Below you find the ionisation energy, electron affinity and minimum direct gap for 10 films with (100) faces that contain oxygen. The numbers are calculated values. We used PBE in Quantum ESPRESSO.

```
crystal         crystal structure                   film  ionisation energy (eV)  electron affinity (eV)  minimum direct gap (eV)
CsClO3(100)                Pmn2_1                  9.8 Å                   6.226                    1.11                     5.30
Na4ZrCO6(100)                  C2                  4.7 Å                   4.133                    1.71                     2.66
LaLuO3(100)                  Pnma                 12.0 Å                   5.306                    2.11                     3.29
Si3S2O4(100)                    –  8 Å, S at the surface                   6.620                    2.12                     4.65
SrCaTi2O6(100)              I-42m                  5.5 Å                   5.583                    2.40                     3.20
YTaO4(100)                  I-4m2                  8.0 Å                   6.553                    2.95                     3.99
InBiO3(100)                  Pnma                  9.1 Å                   5.782                    3.93                     1.86
LuInO3(100)                  C2/m                 11.7 Å                   6.260                    4.16                     2.24
TiSnO4(100)                 I-4m2                  7.8 Å                   7.100                    4.47                     3.00
TiO2(100)                P4_2/mnm                  9.3 Å                   7.671                    5.23                     2.44
```

Compare the ionisation energy with the electron affinity. On the whole, a higher ionisation energy comes with a larger electron affinity. Take Si3S2O4(100) and InBiO3(100). The ionisation energy of Si3S2O4(100) is higher, 6.620 eV against 5.782 eV. But its electron affinity is smaller, 2.12 eV against 3.93 eV. A similar ionisation energy does not mean a similar electron affinity. CsClO3(100) and LuInO3(100) show this: 6.226 eV and 6.260 eV for the ionisation energy, but 1.11 eV and 4.16 eV for the electron affinity. Of all crystals here, TiO2(100) has the highest ionisation energy: 7.671 eV. Na4ZrCO6(100) has the lowest ionisation energy: 4.133 eV.